Crystals that contain antimony: estimated Vickers hardness, mean nearest-neighbour distance and bulk modulus

The table lists estimated Vickers hardness, mean nearest-neighbour distance and bulk modulus for 6 crystals that contain antimony. All values were calculated with SevenNet-l3i5 in SevenNet.

| crystal | structure | estimated Vickers hardness (GPa) | mean nearest-neighbour distance (Å) | bulk modulus (GPa) |
|---|---|---|---|---|
| B6Sb3As2P | P31m | 10.3 | 2.083 | 128 |
| Al4SbP3 | Amm2 | 5.1 | 2.419 | 66 |
| Al3GaSb2P2 | P-4m2 | 4.3 | 2.494 | 59 |
| Al3Ga3SbAs5 | P3m1 | 4.2 | 2.504 | 59 |
| Al2SbAs | R3m | 3.5 | 2.551 | 56 |
| In6SbAs3P2 | Pm | 3.5 | 2.648 | 47 |

B6Sb3As2P has the highest bulk modulus in the table, at 128 GPa. In6SbAs3P2 has the lowest, at 47 GPa. In most cases, the crystal with the larger mean nearest-neighbour distance has the lower bulk modulus.